This table collects calculated mean nearest-neighbour distance and formation energy for 14 crystals that contain caesium. All values come from MACE-MPA-0 calculations carried out in MACE.

| crystal | structure | mean nearest-neighbour distance (Å) | formation energy (eV/atom) |
|---|---|---|---|
| CsLuHf2O6 | Pmm2 | 2.12 | -3.325 |
| CsCa2Nb3O10 | P4/mmm | 2.10 | -2.851 |
| CsBaBr3 | Pnma | 3.34 | -2.210 |
| CsSrBr3 | Pnma | 3.18 | -2.176 |
| CsYBr2Cl2 | R3m | 2.93 | -2.087 |
| CsRbLi4I6 | C2/m | 3.01 | -1.437 |
| Cs2MnAuCl6 | P-3m1 | 2.79 | -1.345 |
| CsTlBr3 | cubic perovskite | 3.19 | -1.275 |
| CsRbAgAuCl6 | F-43m | 2.79 | -1.144 |
| CsTlI3 | cubic perovskite | 3.42 | -1.016 |
| CsAuSe | Cmcm | 2.86 | -0.797 |
| CsS2O6 | R-3m | 1.85 | -0.719 |
| CsRbK2Br2N2O16 | C222 | 1.77 | -0.521 |
| CsNa2Sb | Heusler | 3.50 | -0.369 |

No consistent connection between the formation energy and the mean nearest-neighbour distance can be seen among these crystals. No crystal in the table exceeds the formation energy of CsNa2Sb, which is -0.369 eV/atom, and none falls below that of CsLuHf2O6, which is -3.325 eV/atom.